### Films with (11-20) faces: band gap, ionisation energy and electron affinity

Below are the band gap, ionisation energy and electron affinity of 10 films with (11-20) faces. The calculations used HISS as implemented in the unnamed code. The geometries used here come from earlier relaxations with r2SCAN.

```
crystal            crystal structure    film  band gap (eV)  ionisation energy (eV)  electron affinity (eV)
MgZn2N2(11-20)                 P-3m1   5.0 Å          1.322                    5.53                    4.21
ZnMoN2(11-20)               P6_3/mmc   5.8 Å          1.081                    4.43                    3.35
Ca2SF2(11-20)                  P-3m1   9.7 Å          4.296                    5.49                    1.20
Al3GaP2N2(11-20)                P3m1   5.2 Å          2.626                    6.18                    3.55
MnNiF6(11-20)                    R-3   9.9 Å          0.791                    9.79                    9.00
PbTe(11-20)                NiAs type   9.0 Å          1.166                    4.97                    3.80
Ga4BSb2As3(11-20)                R3m   8.0 Å          1.329                    5.31                    3.98
Al3InBAs5(11-20)                 R3m   7.9 Å          1.839                    5.78                    3.94
CuSiAsS(11-20)                   R3m   7.5 Å          1.521                    6.10                    4.58
GaInF6(11-20)                    R-3  12.9 Å          6.728                   12.23                    5.50
```

Compared pair by pair, the crystal whose ionisation energy is higher usually has the larger electron affinity too. Al3GaP2N2(11-20) and MgZn2N2(11-20) run counter to this tendency. The ionisation energy of Al3GaP2N2(11-20) (6.18 eV) exceeds that of MgZn2N2(11-20) (5.53 eV), whereas the electron affinity of Al3GaP2N2(11-20) (3.55 eV) is smaller than that of MgZn2N2(11-20) (4.21 eV).